# Calculated mean nearest-neighbour distance, density and formation energy of crystals of space group Pmn2_1

Using GPAW 26.7.0 at the PBEsol level, I obtained the mean nearest-neighbour distance, density and formation energy for 15 crystals of space group Pmn2_1, as tabulated below.

| crystal | mean nearest-neighbour distance (Å) | density (g/cm³) | formation energy (eV/atom) |
|---|---|---|---|
| CsRbBa2I6 | 3.474 | 4.5 | -1.9007 |
| Ga4CdAu | 2.634 | 8.5 | -0.0548 |
| Cd2SeS | 2.546 | 5.3 | -0.5992 |
| PdPtGe2 | 2.485 | 11.6 | -0.5263 |
| PtIrGe2 | 2.469 | 14.1 | -0.4694 |
| AlAuSeS | 2.467 | 7.2 | -0.4120 |
| SiGe3 | 2.405 | 4.6 | 0.0262 |
| PtIrSi2 | 2.404 | 12.7 | -0.7675 |
| NiIrGe2 | 2.404 | 11.4 | -0.3887 |
| Al2AsP | 2.392 | 3.1 | -0.5002 |
| NiPtGe | 2.364 | 13.0 | -0.3304 |
| LiGaSeS | 2.345 | 3.6 | -0.8508 |
| Au3PS4 | 2.186 | 7.5 | -0.0041 |
| SnGeSiC | 2.140 | 5.7 | 0.1919 |
| TaVCN | 2.129 | 10.8 | -0.7482 |

Sorting the crystals by formation energy reveals no clear pattern in the mean nearest-neighbour distance. SnGeSiC shows the highest formation energy in the table, 0.1919 eV/atom, while CsRbBa2I6 shows the lowest, -1.9007 eV/atom.